# Overview of outward shift of the neighbours and maximum shift of a host atom in point defects in crystals that contain aluminium

The table lists the outward shift of the neighbours and maximum shift of a host atom of 14 point defects in crystals that contain aluminium, calculated with PET-OMat-S in UPET.

| crystal | crystal structure | defect | mean outward shift of neighbours (Å) | max. shift of a host atom (Å) |
|---|---|---|---|---|
| AlGa2SbAs2 | Imm2 | Ga vacancy (next to 4 As), cell of 29 atoms | -0.19 | 0.22 |
| AlInO3 | P6_3/mmc | Al-on-In antisite, cell of 40 atoms | -0.18 | 0.19 |
| Al2SbAs | C222 | Al vacancy (site 1 of 2), cell of 23 atoms | -0.18 | 0.50 |
| RbHf2AlS5O | Amm2 | S vacancy (next to 1 Al), cell of 29 atoms | -0.16 | 0.29 |
| AlGaIn4As2P4 | C222 | Ga-on-In antisite (site 1 of 2), cell of 24 atoms | -0.13 | 0.14 |
| Al3As2P | P3m1 | P vacancy, cell of 23 atoms | -0.10 | 0.41 |
| Al2GaB3N6 | P31m | B vacancy, cell of 35 atoms | -0.03 | 0.58 |
| Ti2AlGa | Cmmm | Al vacancy, +0.75% biaxial strain in the (100) plane, cell of 31 atoms | -0.01 | 0.04 |
| Al2GaInN4 | P-42m | N vacancy, cell of 31 atoms | 0.01 | 0.32 |
| LaAl4Co | Pmma | Al vacancy (next to 2 Co), cell of 23 atoms | 0.04 | 0.07 |
| Al2PN | P3m1 | Al-on-P antisite, cell of 36 atoms | 0.07 | 0.36 |
| Li2AlGaTe4 | I-4 | Li-on-Ga antisite, cell of 32 atoms | 0.08 | 0.10 |
| YAlInN3 | P3m1 | Al vacancy, cell of 23 atoms | 0.17 | 0.19 |
| Al2In2BiP3 | Pm | Bi-on-In antisite (next to 1 Bi and 3 P), cell of 32 atoms | 0.19 | 0.24 |

Sorting by maximum shift of a host atom gives no clear order in outward shift of the neighbours. The mean outward shift of the neighbours is -0.15 Å among the 4 crystals that contain arsenic and 0.02 Å among the others. The largest outward shift of the neighbours in the table belongs to the Bi-on-In antisite in Al2In2BiP3 (0.19 Å), the smallest to the Ga vacancy in AlGa2SbAs2 (-0.19 Å).